For 8 crystals that contain antimony, the table gives the mean nearest-neighbour distance, formation energy, density and Debye temperature as calculated with PBEsol in VASP 6.6.1.

```
crystal     structure  mean nearest-neighbour distance (Å)  formation energy (eV/atom)  density (g/cm³)  elastic Debye temperature (K)
BaAgSb       P6_3/mmc                               3.0423                     -0.7952            6.699                          217.6
AlGaInSb3          Cm                               2.6796                     -0.0944            5.197                          238.9
MgGeSbAs   I2_12_12_1                               2.5503                     -0.1123            4.402                          237.4
Al2InSbP2       I-4m2                               2.4716                     -0.2545            3.934                          338.2
KNi2Sb2P2        Immm                               2.4536                     -0.2556            4.966                          264.8
Al2SbP           P3m1                               2.4518                     -0.2547            3.489                          356.0
CaAlSbO        P6_3mc                               2.1449                     -1.6414            4.001                          343.0
B2SbAs          P-4m2                               2.1408                      0.2324            5.764                          549.2
```

At the top of the range for Debye temperature stands B2SbAs with 549.2 K. At the bottom stands BaAgSb with 217.6 K. The table shows a tendency for Debye temperature to fall where mean nearest-neighbour distance rises. Compare AlGaInSb3 with MgGeSbAs: AlGaInSb3 has the larger mean nearest-neighbour distance, 2.6796 Å against 2.5503 Å, while its Debye temperature of 238.9 K is higher than the 237.4 K of MgGeSbAs.